Values of ionisation energy, electron affinity and minimum direct gap for 6 single layers follow. They were calculated with vdW-DF-C09 in SIESTA. The crystal structures had been relaxed with r2SCAN+D3(BJ) before these calculations.

\begin{tabular}{lrrr}
\hline
crystal & ionisation energy (eV) & electron affinity (eV) & minimum direct gap (eV) \\
\hline
SnH4N2F2 & 6.138 & 2.29 & 3.87 \\
ScCl3 & 8.000 & 4.20 & 3.80 \\
GaIn5Te3Se3 & 5.548 & 4.02 & 1.60 \\
Zr3Se2S4 & 6.159 & 5.26 & 1.40 \\
ZrHf2TiS8 & 6.222 & 5.55 & 0.67 \\
ZrHf4Se10 & 5.715 & 5.10 & 0.63 \\
\hline
\end{tabular}

The minimum direct gap ranges from 0.63 eV for ZrHf4Se10 to 3.87 eV for SnH4N2F2. Where the electron affinity is larger, the minimum direct gap is mostly smaller. The trend does not hold for ScCl3 and GaIn5Te3Se3. ScCl3 has the larger electron affinity, 4.20 eV against 4.02 eV, but its minimum direct gap is larger, 3.80 eV against 1.60 eV. Averaged over the 3 crystals that contain zirconium, the minimum direct gap is 0.90 eV. Over the others it is 3.09 eV.